We calculated the transverse speed of sound, bulk modulus and Drude plasma energy of 12 crystals that contain indium with PBEsol, using VASP. The results are collected in the table.

| crystal | transverse speed of sound (km/s) | bulk modulus (GPa) | Drude plasma energy (eV) |
|---|---|---|---|
| InNi3N (Pm-3m) | 2.8 | 210.4 | 2.94 |
| InMo3 (P4/mmm) | 2.8 | 185.2 | 3.63 |
| InNi3 (I4/mmm) | 2.4 | 178.7 | 4.33 |
| InCu4Pd (F-43m) | 2.2 | 150.7 | 5.12 |
| InAuPd2 (P-3m1) | 1.6 | 145.8 | 5.92 |
| In3NiPd (P3m1) | 2.3 | 109.5 | 5.36 |
| LuInCuAu (F-43m) | 1.6 | 109.0 | 5.53 |
| InCu2Ag (P-3m1) | 1.7 | 106.1 | 8.11 |
| LiIn2Pd (Heusler) | 2.0 | 82.3 | 6.85 |
| In4Pt (Im-3m) | 1.9 | 70.0 | 7.58 |
| ZnIn (C2/m) | 1.6 | 55.2 | 10.05 |
| Y3Mg2In (P-3m1) | 2.5 | 51.9 | 2.59 |

ZnIn came out with the highest Drude plasma energy, 10.05 eV, while Y3Mg2In had the lowest Drude plasma energy, 2.59 eV. On the whole, the transverse speed of sound tended to be lower where the Drude plasma energy was higher. An exception to this was found in In4Pt compared with LuInCuAu: 7.58 eV against 5.53 eV for the Drude plasma energy, which is higher for In4Pt, but 1.9 km/s against 1.6 km/s for the transverse speed of sound, which is higher for In4Pt. For the 3 crystals that contain nickel, the mean Drude plasma energy came to 4.21 eV, compared with 6.15 eV for the others.